# Films that contain indium, with calculated surface energy and mean nearest-neighbour distance

Values of surface energy and mean nearest-neighbour distance for 8 films that contain indium. They were calculated in UPET with PET-OMat-S+D3(BJ).

| crystal | crystal structure | film | surface energy (J/m²) | mean nearest-neighbour distance (Å) |
|---|---|---|---|---|
| Al2InN3(11-20) | P3m1 | 8.1 Å | 1.93 | 1.89 |
| In2CuAuO4(010) | C2/m | 6.6 Å | 1.09 | 1.99 |
| Lu2In3N5(010) | Immm | 9.5 Å | 1.24 | 2.30 |
| AlInP2(010) | Pmc2_1 | 20.8 Å | 0.84 | 2.41 |
| AlIn3P4(11-20) | P3m1 | 4.1 Å | 0.70 | 2.44 |
| GaIn2SbAs2(010) | Cm | 6.4 Å | 0.63 | 2.57 |
| Ga2In3Sb2As3(11-20) | R3m | 6.5 Å | 0.62 | 2.60 |
| In2SbAs(11-20) | P3m1 | 6.7 Å | 0.53 | 2.70 |

The largest mean nearest-neighbour distance is that of In2SbAs(11-20), at 2.70 Å. The smallest mean nearest-neighbour distance is that of Al2InN3(11-20), at 1.89 Å. A higher surface energy mostly goes with a smaller mean nearest-neighbour distance in this table. An example that breaks the trend is Lu2In3N5(010), whose surface energy of 1.24 J/m² is higher than the 1.09 J/m² of In2CuAuO4(010), but whose mean nearest-neighbour distance of 2.30 Å is larger than the 1.99 Å of In2CuAuO4(010).